Volume per atom and minimum optical phonon frequency for a set of crystals of three elements

Below are the volume per atom and minimum optical phonon frequency of 9 crystals of three elements. All values come from PBEsol calculations run in the unnamed code.

| crystal | structure | volume per atom (Å³) | min. optical phonon at Γ (cm⁻¹) |
|---|---|---|---|
| VWC2 | Pmm2 | 9.68 | 211.43 |
| HfSn3O8 | C2/m | 12.28 | 89.92 |
| Lu3InN4 | I4/mmm | 13.00 | 117.49 |
| BeInN | Cmce | 13.16 | 48.69 |
| VPbO3 | P4mm | 13.34 | 126.15 |
| GaIn3N4 | Cm | 14.39 | 84.55 |
| Nb3AlCu2 | P4/mmm | 15.11 | 96.34 |
| MgZn2Te3 | Cm | 29.67 | 36.71 |
| Cd2HgTe3 | Imm2 | 34.27 | 26.10 |

The largest volume per atom in the table belongs to Cd2HgTe3, at 34.27 Å³, and the smallest to VWC2, at 9.68 Å³. In general, the volume per atom is smaller where the minimum optical phonon frequency is higher, with some exceptions. The trend does not hold for VPbO3 and HfSn3O8. Although VPbO3 has the higher minimum optical phonon frequency (126.15 cm⁻¹ against 89.92 cm⁻¹), its volume per atom is larger: 13.34 Å³ against 12.28 Å³.